Computed mean nearest-neighbour distance and minimum direct gap for crystals that contain thallium

This table collects the mean nearest-neighbour distance and minimum direct gap of 11 crystals that contain thallium. Each value was calculated in SIESTA with PBE.

| crystal | structure | mean nearest-neighbour distance (Å) | minimum direct gap (eV) |
|---|---|---|---|
| TlClO4 | F-43m | 1.79 | 4.50 |
| Zr2AlTlO6 | Amm2 | 1.99 | 3.27 |
| Tl2SiF6 | Fm-3m | 2.03 | 4.93 |
| Zr2GaTlO6 | Amm2 | 2.07 | 2.28 |
| NaZn2TlF6 | Pmm2 | 2.18 | 4.40 |
| Na2LiTlF6 | Fm-3m | 2.20 | 3.27 |
| RbTlF4 | P4/mbm | 2.34 | 2.70 |
| Tl2HCl | P4/mbm | 2.79 | 1.67 |
| ScTlTe2 | R-3m | 3.10 | 0.57 |
| TlBiTe2 | R-3m | 3.27 | 0.53 |
| TlI | CsCl type | 3.73 | 2.14 |

Among these crystals, Tl2SiF6 has the largest minimum direct gap, at 4.93 eV, and TlBiTe2 the smallest, at 0.53 eV. The table shows a tendency for the minimum direct gap to be smaller in crystals whose mean nearest-neighbour distance is larger. One counterexample is Na2LiTlF6, whose mean nearest-neighbour distance of 2.20 Å is larger than that of Zr2GaTlO6 (2.07 Å). Its minimum direct gap of 3.27 eV is nevertheless larger than the 2.28 eV found for Zr2GaTlO6. A further exception is TlI against ScTlTe2: its mean nearest-neighbour distance is larger (3.73 Å against 3.10 Å), yet its minimum direct gap is larger (2.14 eV against 0.57 eV). Tl2SiF6 and Zr2GaTlO6 differ little in mean nearest-neighbour distance (2.03 Å and 2.07 Å) but markedly in minimum direct gap (4.93 eV and 2.28 eV).